**The maximum zone-centre phonon frequency without LO shift and band gap of elemental crystals**

Each of the 9 elemental crystals in the table has its maximum zone-centre phonon frequency without LO shift and band gap from a calculation with r2SCAN+D3(BJ), run in GPAW 26.7.0.

| crystal | max. phonon at Γ, no LO shift (cm⁻¹) | band gap (eV) |
|---|---|---|
| Tl (hcp) | 90 | 0.00 |
| Cd (hcp) | 94 | 0.00 |
| Te (P3_121) | 137 | 0.29 |
| Sn (diamond) | 194 | 0.00 |
| As (R-3m) | 260 | 0.00 |
| Ge (diamond) | 303 | 0.48 |
| S (P3_121) | 483 | 2.11 |
| S (P3_221) | 483 | 2.10 |
| C (diamond) | 1333 | 4.37 |

In general, the band gap is larger where the maximum zone-centre phonon frequency without LO shift is higher, though not in every case. Compare As with Te: a higher maximum zone-centre phonon frequency without LO shift for As (260 cm⁻¹ against 137 cm⁻¹) comes with a smaller band gap (0.00 eV against 0.29 eV).